Calculated formation energy, elastic constant C33 and elastic constant C12 for crystals that contain magnesium

For 7 crystals that contain magnesium I give here the formation energy, elastic constant C33 and elastic constant C12. The values come from my own calculations with r2SCAN, run in the unnamed code.

```
crystal,structure,formation energy (eV/atom),C33 (GPa),C12 (GPa)
MgHfO3,P4/mbm,-3.0693,495.4,147.8
Mg5ZnO6,P4/mmm,-2.7327,301.6,57.1
LaMgBN,P4/nmm,-0.7719,252.8,89.4
Mg3P2,P-3m1,-0.7853,111.1,56.5
LaMg2Ge2,P-3m1,-0.5726,88.3,40.3
MgHg4S5,I-4m2,-0.5113,67.7,38.2
MgSn2Bi2,R-3m,0.0070,54.5,26.0
```

The formation energy ranges from -3.0693 eV/atom for MgHfO3 to 0.0070 eV/atom for MgSn2Bi2. Where one crystal has a higher elastic constant C33 than another, its formation energy is usually lower. Compare LaMgBN and Mg3P2. Although the elastic constant C33 of LaMgBN (252.8 GPa) is higher than that of Mg3P2 (111.1 GPa), the formation energy of LaMgBN (-0.7719 eV/atom) is higher than that of Mg3P2 (-0.7853 eV/atom).